### Calculated volume per atom and elastic constant C11 for crystals that contain tellurium

In this experiment 10 crystals that contain tellurium were calculated with PET-MAD-S 1.6 in UPET, and their volume per atom and elastic constant C11 are set out below.

| crystal | structure | volume per atom (Å³) | C11 (GPa) |
|---|---|---|---|
| CsKTeCl6 | F-43m | 30.91 | 19.64 |
| K6ZnTe4 | P6_3mc | 38.80 | 31.16 |
| ZnPb3Te4 | R-3m | 31.90 | 45.39 |
| GaAgTe2 | I-42d | 30.78 | 61.07 |
| Cd2SnPb2Te5 | R3m | 31.66 | 62.50 |
| Cd3Hg3Te4Se2 | P3m1 | 33.28 | 62.52 |
| HgSnTeS | P4/mmm | 27.02 | 62.55 |
| Mg2HgTe2S | P3m1 | 30.57 | 65.35 |
| Be3Cd4Te6Se | R3m | 28.72 | 70.10 |
| Zn4Te2SeS | P3m1 | 24.77 | 92.63 |

The highest elastic constant C11 belongs to Zn4Te2SeS (92.63 GPa) and the lowest to CsKTeCl6 (19.64 GPa). On the whole, the volume per atom is smaller where the elastic constant C11 is higher. The tendency fails for Cd3Hg3Te4Se2 relative to CsKTeCl6: the elastic constant C11 is higher for Cd3Hg3Te4Se2 (62.52 GPa, as against 19.64 GPa), whereas the volume per atom is larger (33.28 Å³, as against 30.91 Å³).